Data brief: formation energy and volume per atom of crystals of space group P4/mmm

This brief records the formation energy and volume per atom calculated for 10 crystals of space group P4/mmm. All values came from BLYP calculations run in VASP.

```
crystal  formation energy (eV/atom)  volume per atom (Å³)
Zr3HfC4                      -1.020                  13.4
Ti3Ru2W                      -0.513                  15.7
TiTaAl2                      -0.321                  17.1
TiAl2Mo                      -0.239                  16.3
TiAl2W                       -0.166                  16.3
Ti3Zn2W                      -0.159                  16.5
TiMo5                        -0.099                  16.5
Ti3Cu2W                      -0.080                  15.8
TaMo7                        -0.065                  16.7
InNi6Sn                      -0.026                  13.8
```

No clear relation between the volume per atom and the formation energy appeared in this table. The largest volume per atom in the table belonged to TiTaAl2 (17.1 Å³), the smallest to Zr3HfC4 (13.4 Å³). With an almost equal volume per atom, at 15.7 Å³ and 15.8 Å³, Ti3Ru2W and Ti3Cu2W still differed in the formation energy, at -0.513 eV/atom and -0.080 eV/atom.